### Computed density and density of states near the Fermi level for crystals that contain titanium

Listed below are 11 crystals that contain titanium with their density and density of states near the Fermi level, each worked out in VASP 6.6.1 with RPBE.

```
crystal,density (g/cm³),DOS within 0.2 eV of the Fermi level (states/eV per atom)
TiTaC (P3m1),9.7,1.0
TiNi4Si3 (R3),6.2,0.7
TiCu (P4/nmm),6.2,0.6
Ti2CdN2 (P4mm),4.5,0.5
Ti2NbAl5 (P4/mmm),4.1,0.5
TiPdRuSi6 (P3m1),4.8,0.5
TiVWGe6 (P2),8.4,0.5
LaYTi2O6 (Fm-3m),5.6,0.5
ZrTi3Si4 (Pm),4.5,0.3
TiB2 (P6/mmm),4.4,0.1
TiC (P6_3mc),4.1,0.1
```

The density and the density of states near the Fermi level mostly go up together in this table: a higher density usually comes with a higher density of states near the Fermi level. Not every crystal fits, though. ZrTi3Si4 has a higher density than Ti2NbAl5 (4.5 g/cm³ against 4.1 g/cm³), yet a lower density of states near the Fermi level (0.3 states/eV per atom against 0.5 states/eV per atom).